Results for crystals of space group P3m1 that contain platinum (Debye temperature, shear modulus and Poisson's ratio)

What follows are calculated Debye temperature, shear modulus and Poisson's ratio for 17 crystals of space group P3m1 that contain platinum. I did the calculations in LAMMPS 22 Jul 2025 at the EAM level.

| crystal | elastic Debye temperature (K) | shear modulus (GPa) | Poisson's ratio |
|---|---|---|---|
| Cu3AgPt2 | 252 | 45.49 | 0.358 |
| FeNiPt | 268 | 47.58 | 0.372 |
| Fe2Co7Pt | 333 | 51.94 | 0.364 |
| CoNiPt | 294 | 57.77 | 0.360 |
| Fe2PdPt | 279 | 50.33 | 0.363 |
| FeNiPt2 | 261 | 53.79 | 0.375 |
| NiCuPt | 275 | 51.23 | 0.359 |
| CoCu3Pt2 | 259 | 45.71 | 0.366 |
| Fe3CoPt2 | 263 | 44.98 | 0.381 |
| CoNi4Cu2Pt | 342 | 59.13 | 0.328 |
| CoPdPt | 307 | 70.16 | 0.366 |
| Al3CuPt | 179 | 12.55 | 0.431 |
| CoNiCu3Pt | 309 | 52.13 | 0.343 |
| FeCo3Pt2 | 285 | 53.41 | 0.376 |
| FeCoPt | 271 | 48.36 | 0.375 |
| NiPdPt | 287 | 61.06 | 0.369 |
| FeCoNi9Pt | 401 | 75.22 | 0.323 |

As far as I can see, Debye temperature and shear modulus tend to rise together here. An exception I noticed is Fe2PdPt: its Debye temperature of 279 K is above the 261 K of FeNiPt2, but its shear modulus, 50.33 GPa, is lower than the 53.79 GPa I get for FeNiPt2. The same happens with Fe2Co7Pt and NiPdPt. The Debye temperature is 333 K for Fe2Co7Pt and 287 K for NiPdPt, so the Debye temperature of Fe2Co7Pt is higher, and still the shear modulus of Fe2Co7Pt (51.94 GPa) is lower than that of NiPdPt (61.06 GPa).